**Crystals that contain silicon: volume per atom, minimum optical phonon frequency and shear modulus**

Each row is one of 9 crystals that contain silicon. The columns give volume per atom, minimum optical phonon frequency and shear modulus. Every value was calculated with r2SCAN, using the unnamed plane-wave code.

| crystal | structure | volume per atom (Å³) | min. optical phonon at Γ (cm⁻¹) | shear modulus (GPa) |
|---|---|---|---|---|
| Si3Ge | R3m | 20.727 | 100.8 | 66.30 |
| Ru2SiGe | P2_1 | 13.665 | 138.9 | 100.57 |
| TiTaSi2Ge2 | F222 | 15.054 | 125.9 | 116.59 |
| CoRuSi4 | P4/mmm | 13.598 | 147.2 | 69.53 |
| NiSi | Pnma | 11.896 | 158.9 | 91.13 |
| SiGe3 | P-4m2 | 22.042 | 95.3 | 59.60 |
| TaSiC2 | P-4m2 | 12.342 | 200.2 | 69.57 |
| NbSi2 | I4/mmm | 14.651 | 257.3 | 140.88 |
| MgZnSi2O6 | R3 | 8.866 | 158.2 | 110.05 |

The highest minimum optical phonon frequency belongs to NbSi2, at 257.3 cm⁻¹. The lowest belongs to SiGe3, at 95.3 cm⁻¹. The trend is negative. A larger volume per atom usually comes with a lower minimum optical phonon frequency.

NbSi2 and MgZnSi2O6 form an exception. NbSi2 has a larger volume per atom (14.651 Å³ against 8.866 Å³). Its minimum optical phonon frequency is higher all the same (257.3 cm⁻¹ against 158.2 cm⁻¹). The 4 crystals that contain germanium have a mean minimum optical phonon frequency of 115.2 cm⁻¹. The others average 184.4 cm⁻¹.